Calculated density, mean nearest-neighbour distance, formation energy and minimum direct gap of crystals of space group P6_3mc that contain oxygen

The data set covers 8 crystals of space group P6_3mc that contain oxygen. For each of them it gives the density, mean nearest-neighbour distance, formation energy and minimum direct gap, calculated with PBE using GPAW 26.7.0.

| crystal | density (g/cm³) | mean nearest-neighbour distance (Å) | formation energy (eV/atom) | minimum direct gap (eV) |
|---|---|---|---|---|
| MgZn2O3 | 4.6 | 1.9969 | -1.82 | 1.3 |
| SiSn6O8 | 5.0 | 1.9569 | -1.55 | 1.9 |
| HfSiO4 | 3.2 | 1.6928 | -2.97 | 4.8 |
| ScAlCO | 3.5 | 1.9669 | -1.74 | 2.3 |
| TiSiO4 | 1.8 | 1.6693 | -2.84 | 4.0 |
| SiGeO4 | 2.3 | 1.6450 | -2.04 | 4.1 |
| Mg6SiO8 | 2.3 | 1.8370 | -2.11 | 0.9 |
| ZnO | 5.5 | 1.9998 | -1.42 | 0.7 |

On the whole, formation energy follows density: where the density is higher, the formation energy tends to be higher. One exception is HfSiO4: its density is higher than that of SiGeO4 (3.2 g/cm³ against 2.3 g/cm³), yet its formation energy is lower, at -2.97 eV/atom against -2.04 eV/atom. At the top end of the formation energy range stands ZnO with -1.42 eV/atom. The bottom end is HfSiO4 with -2.97 eV/atom.